**Table of maximum zone-centre phonon frequency without LO shift and mean nearest-neighbour distance for crystals of space group Imm2**

The table below lists the maximum zone-centre phonon frequency without LO shift and mean nearest-neighbour distance I have calculated so far for 8 crystals of space group Imm2, using r2SCAN in the unnamed code.

```
crystal      max. phonon at Γ, no LO shift (cm⁻¹)  mean nearest-neighbour distance (Å)
AgSi2P3                                    529.92                                 2.26
YSc3InN5                                   626.84                                 2.27
Al5As4P                                    426.77                                 2.42
Ga3Sb2P                                    350.76                                 2.46
Al5Sb2As3                                  357.44                                 2.50
Mg2Zn2CdSe5                                335.71                                 2.53
Ga2Te3                                     228.03                                 2.60
Sr2Ca2Sb2O                                 352.68                                 2.78
```

The mean nearest-neighbour distance ranges from 2.26 Å for AgSi2P3 to 2.78 Å for Sr2Ca2Sb2O. Broadly, a crystal with a larger mean nearest-neighbour distance has a lower maximum zone-centre phonon frequency without LO shift in these results. The trend fails for Sr2Ca2Sb2O and Mg2Zn2CdSe5. Sr2Ca2Sb2O leads in mean nearest-neighbour distance, 2.78 Å to 2.53 Å, and yet its maximum zone-centre phonon frequency without LO shift of 352.68 cm⁻¹ is higher than the 335.71 cm⁻¹ of Mg2Zn2CdSe5. Some of these crystals exist only on paper, and calculations of this kind cannot show whether each of them can be made.